**Calculated work function and surface energy of films with (010) faces that contain phosphorus**

The work function and surface energy of 7 films with (010) faces that contain phosphorus were calculated with PBEsol in VASP, and the results are collected in the following table.

```
crystal,crystal structure,film,work function (eV),surface energy (J/m²)
TaNbAsP(010),Imm2,5.1 Å,4.537,2.85
Ta2As3P(010),Cm,6.7 Å,4.638,1.91
Ru2AsP(010),Pmn2_1,11.2 Å,4.670,2.11
TaNb3AsP3(010),Cm,6.7 Å,4.697,2.80
Al3AsPN(010),Imm2,5.5 Å,4.749,0.99
AlB3As2P2(010),Cm,5.1 Å,5.255,1.10
AlGaBP3(010),Imm2,5.4 Å,5.298,1.06
```

Work function and surface energy are negatively correlated in this set: crystals whose work function is larger mostly have a lower surface energy. One exception concerns TaNb3AsP3(010) and Ta2As3P(010). The work function is larger for TaNb3AsP3(010) (4.697 eV) than for Ta2As3P(010) (4.638 eV), whereas the surface energy is higher for TaNb3AsP3(010) (2.80 J/m²) than for Ta2As3P(010) (1.91 J/m²). For the crystals that contain aluminium, 3 in number, the work function averages 5.101 eV. The others average 4.636 eV. Among these crystals, AlGaBP3(010) has the largest work function (5.298 eV) and TaNbAsP(010) the smallest work function (4.537 eV).